Electron affinity, ionisation energy and minimum direct gap calculated for films that contain phosphorus

The table lists the electron affinity, ionisation energy and minimum direct gap of 13 films that contain phosphorus, calculated with MS2 in GPAW 26.7.0. Before these calculations, all structures had been relaxed with PBE.

\begin{tabular}{lrrrrr}
\hline
crystal & crystal structure & film & electron affinity (eV) & ionisation energy (eV) & minimum direct gap (eV) \\
\hline
GaPO4(100) & I-4 & 7.5 Å & 5.30 & 8.63 & 3.3 \\
Al2GaP3(11-20) & P3m1 & 3.9 Å & 3.68 & 6.20 & 2.6 \\
AlP(110) & zinc blende & 11.7 Å & 4.39 & 6.05 & 1.9 \\
GaAlP2(11-20) & P3m1 & 7.8 Å & 3.85 & 5.97 & 2.2 \\
Ga2AsP(100) & Pmn2\_1 & 4.0 Å & 3.75 & 5.85 & 2.1 \\
AlGa2P3(010) & Imm2 & 17.5 Å & 4.38 & 5.78 & 2.0 \\
Al2AsP(11-20) & R3m & 17.9 Å & 4.39 & 5.74 & 1.7 \\
AlGaInP3(010) & Cm & 8.0 Å & 4.05 & 5.73 & 1.9 \\
Al2GaAs2P(010) & Cm & 6.0 Å & 5.00 & 5.58 & 0.8 \\
GaP(110) & zinc blende & 15.6 Å & 4.18 & 5.58 & 2.1 \\
AlB2P3(11-20) & P3m1 & 8.5 Å & 4.65 & 5.45 & 1.1 \\
Ga4As3P(010) & Cm & 10.1 Å & 4.21 & 5.23 & 1.2 \\
B2PN(11-20) & R3m & 10.2 Å & 4.69 & 4.99 & 1.1 \\
\hline
\end{tabular}

The ionisation energy ranges from 4.99 eV for B2PN(11-20) to 8.63 eV for GaPO4(100). Crystals with a larger minimum direct gap mostly have a higher ionisation energy as well. GaP(110) does not follow this tendency: its minimum direct gap is larger than that of AlP(110) (2.1 eV compared with 1.9 eV), yet its ionisation energy is lower (5.58 eV compared with 6.05 eV).